# Computed band gaps of crystals of two elements

PBEsol+D3 calculations in GPAW gave the band gaps listed here for 10 crystals of two elements. Before these calculations, the structures had been relaxed with PBEsol. Unlike the other columns, the mean atomic mass followed directly from the formula.

```json
[
  {"crystal": "Cu3Au (Cu3Au type)", "band gap (eV)": 0.00, "mean atomic mass (u)": 96.9},
  {"crystal": "Cu3Pb (P-6m2)", "band gap (eV)": 0.00, "mean atomic mass (u)": 99.5},
  {"crystal": "SrSi2 (I4_1/amd)", "band gap (eV)": 0.00, "mean atomic mass (u)": 47.9},
  {"crystal": "Cu2O (Pn-3m)", "band gap (eV)": 0.56, "mean atomic mass (u)": 47.7},
  {"crystal": "BiO2 (C2/c)", "band gap (eV)": 1.04, "mean atomic mass (u)": 80.3},
  {"crystal": "SnO2 (I4_1/amd)", "band gap (eV)": 1.30, "mean atomic mass (u)": 50.2},
  {"crystal": "CS2 (Ima2)", "band gap (eV)": 1.65, "mean atomic mass (u)": 25.4},
  {"crystal": "CaC2 (C2/c)", "band gap (eV)": 1.74, "mean atomic mass (u)": 21.4},
  {"crystal": "GeO2 (P3_121)", "band gap (eV)": 3.37, "mean atomic mass (u)": 34.9},
  {"crystal": "BeF2 (P6_222)", "band gap (eV)": 8.03, "mean atomic mass (u)": 15.7}
]
```

Where the band gap was larger, the mean atomic mass was mostly lower. Against this tendency, BiO2 had a larger band gap than SrSi2 (1.04 eV and 0.00 eV) but a higher mean atomic mass (80.3 u and 47.9 u).

A further case was recorded for SnO2 and Cu2O. Of the two, SnO2 had the larger band gap, at 1.30 eV against 0.56 eV. Its mean atomic mass, however, was higher: 50.2 u for SnO2 against 47.7 u for Cu2O. Averaged over the 3 crystals that contain copper, the band gap was 0.19 eV. For the rest it was 2.45 eV.